Computed minimum direct gap, volume per atom and density across crystals of two elements

For this exercise we computed the minimum direct gap, volume per atom and density of 8 crystals of two elements with r2SCAN+D4, using VASP, and collected the results in the following table. Only the mean atomic mass stands apart here, as it is obtained from the formula and not from the calculations.

```
crystal     structure  minimum direct gap (eV)  volume per atom (Å³)  density (g/cm³)  mean atomic mass (u)
BiBr             C2/m                     0.98                35.331            6.789                 144.4
BiI              C2/m                     0.99                41.347            6.745                 167.9
InSe         P6_3/mmc                     0.88                29.921            5.377                  96.9
Rb2O     antifluorite                     2.51                25.497            4.058                  62.3
MgTe             R-3m                     2.84                33.413            3.775                  76.0
Li2Se    antifluorite                     4.24                17.644            2.913                  31.0
Mg2C     antifluorite                     2.03                13.144            2.553                  20.2
NaCl        rock salt                     6.12                21.414            2.266                  29.2
```

As for the minimum direct gap, the two ends of the range are marked by NaCl with 6.12 eV and by InSe with 0.88 eV. On the whole, the density falls as the minimum direct gap rises: where the minimum direct gap is larger, the density is usually lower. You can see an exception in MgTe and Mg2C: MgTe has the larger minimum direct gap of the two, 2.84 eV compared with 2.03 eV, and still its density (3.775 g/cm³) is higher than that of Mg2C (2.553 g/cm³).